# Calculated density and band gap for crystals of four elements

Below are the density and band gap of 8 crystals of four elements. Each value was computed with PBEsol in VASP.

```
crystal             density (g/cm³)  band gap (eV)
KVSeO (Pmm2)                    3.5            0.0
CaLaPO (R-3m)                   4.2            1.9
ZnAg2SiS4 (Pmn2_1)              4.5            1.3
MgZnHg2Se4 (I-42m)              6.3            0.3
CdFeSO (R3m)                    6.4            0.0
HfSi2GeO8 (I-4)                 6.5            2.4
CdHgSeS (P222_1)                6.6            0.0
Au2SiCO (Amm2)                 10.9            0.0
```

The density ranges from 3.5 g/cm³ for KVSeO to 10.9 g/cm³ for Au2SiCO. Here the band gap and the density do not vary together in any recognizable way.